This table contains calculated values of shear modulus, transverse speed of sound, lattice parameter b and bulk modulus for 6 crystals of space group C222 that contain palladium. The calculations used MACE-MPA-0 and were carried out in MACE 0.3.16.

| crystal | shear modulus (GPa) | transverse speed of sound (km/s) | b (Å) | bulk modulus (GPa) |
|---|---|---|---|---|
| In4AuPdSb4 | 10 | 1.13 | 12.090 | 49 |
| Hf2CoPd3Si4 | 64 | 2.61 | 10.142 | 182 |
| AuPdBi4Sb4 | 9 | 0.96 | 12.620 | 57 |
| AuPdSn8 | 10 | 1.10 | 11.844 | 52 |
| In8AuPd | 7 | 0.92 | 11.980 | 42 |
| AuPdBi8 | 9 | 0.89 | 12.886 | 54 |

In general, where the lattice parameter b is larger, the transverse speed of sound is lower. In4AuPdSb4 and AuPdSn8 deviate from this tendency. In4AuPdSb4 has the larger lattice parameter b of the two (12.090 Å against 11.844 Å), yet its transverse speed of sound is higher than that of AuPdSn8 (1.13 km/s against 1.10 km/s). The largest lattice parameter b in the table belongs to AuPdBi8 (12.886 Å), the smallest to Hf2CoPd3Si4 (10.142 Å).